### Crystals that contain beryllium, band gaps from calculation

The table lists the calculated band gaps of 9 crystals that contain beryllium, obtained with rSCAN in VASP. Structural relaxation preceded the calculations and was done with PBEsol. Mean atomic mass is fixed by the formula and needs no calculation.

| crystal | band gap (eV) | mean atomic mass (u) |
|---|---|---|
| KBe2BO3F2 (R32) | 6.8 | 17.10 |
| KBe2BO3F2 (R-3c) | 6.8 | 17.10 |
| ZnBe3SO3 (Pm) | 2.0 | 21.56 |
| Be2Cd4Se3S3 (P3m1) | 1.5 | 66.73 |
| BeSiP2 (R3m) | 0.5 | 24.76 |
| BeSiAs2 (R3m) | 0.3 | 46.74 |
| BePd2 (I4/mmm) | 0.0 | 73.95 |
| Be2Si2As3P (Pm) | 0.0 | 41.24 |
| ZnBe3TeO3 (Pm) | 0.0 | 33.50 |

For the 4 crystals that contain oxygen, the mean band gap is 3.9 eV, against 0.5 eV for the others. Band gap and mean atomic mass tend to move in opposite directions, a larger band gap mostly going with a lower mean atomic mass. Although the band gap of Be2Cd4Se3S3 is larger than that of ZnBe3TeO3 (1.5 eV against 0.0 eV), its mean atomic mass is higher (66.73 u against 33.50 u).